## Crystals of space group R3m: elastic constant C11, Poisson's ratio and elastic constant C44

Below are the elastic constant C11, Poisson's ratio and elastic constant C44 for 12 crystals of space group R3m, calculated with SevenNet-0 as implemented in SevenNet.

```
crystal	C11 (GPa)	Poisson's ratio	C44 (GPa)
Al3InSb2P2	88	0.3284	16.29
Pb2ClF3	60	0.3345	10.09
ScZnInO4	236	0.3512	46.57
HfTiCO	280	0.3535	48.95
Zn5Te4Se	70	0.3360	14.43
BaTiO2	77	0.3932	21.11
Al2In2BiAs3	66	0.3486	14.90
Al2CuAg	136	0.3703	38.06
VSn3TeS7	49	0.3062	13.95
GaIn4AsP4	90	0.3047	20.03
Nb2MnCoSb2	201	0.3992	46.84
HgSnCO	178	0.3373	31.40
```

HfTiCO has the highest elastic constant C44 in the table at 48.95 GPa, while Pb2ClF3 has the lowest at 10.09 GPa. Crystals with a higher elastic constant C44 tend to have a higher elastic constant C11 as well, though the trend is not strict. This does not hold for BaTiO2 and Al3InSb2P2: the elastic constant C44 of BaTiO2 is higher (21.11 GPa compared with 16.29 GPa), but its elastic constant C11 is lower, 77 GPa against 88 GPa. Taking only the 4 crystals that contain oxygen, the average elastic constant C44 is 37.01 GPa, compared with 21.82 GPa for those that do not.